# Computed density of states near the Fermi level, defect formation energy and maximum shift of a host atom for point defects in crystals that contain palladium

Values for density of states near the Fermi level, defect formation energy and maximum shift of a host atom of 6 point defects in crystals that contain palladium come from r2SCAN+rVV10 calculations run in the unnamed plane-wave code.

| crystal | crystal structure | defect | DOS within 0.4 eV of the Fermi level (states/eV per atom) | defect formation energy (eV) | max. shift of a host atom (Å) |
|---|---|---|---|---|---|
| NbCuPd6 | P4/mmm | Nb vacancy, cell of 31 atoms | 0.88 | 3.69 | 0.0 |
| CuPd2Sn | Pmmm | H interstitial, cell of 33 atoms | 0.42 | 0.03 | 0.0 |
| NiPdGe | P4/nmm | Ni-on-Pd antisite, cell of 24 atoms | 0.21 | 0.84 | 0.1 |
| Pd3Pb2As | R-3m | Pd-on-Pb antisite, cell of 24 atoms | 0.38 | 0.07 | 0.3 |
| PdF5 | C2/c | H interstitial, cell of 37 atoms | 0.73 | -3.31 | 0.4 |
| PdSe2 | Pa-3 | Se interstitial, cell of 25 atoms | 0.50 | 3.30 | 1.0 |

The highest density of states near the Fermi level belongs to the Nb vacancy in NbCuPd6 (0.88 states/eV per atom) and the lowest to the Ni-on-Pd antisite in NiPdGe (0.21 states/eV per atom). I see no consistent link between the density of states near the Fermi level and the defect formation energy in these data. Energies refer to neutral defects, and the pure elements serve as the reservoir for exchanged atoms.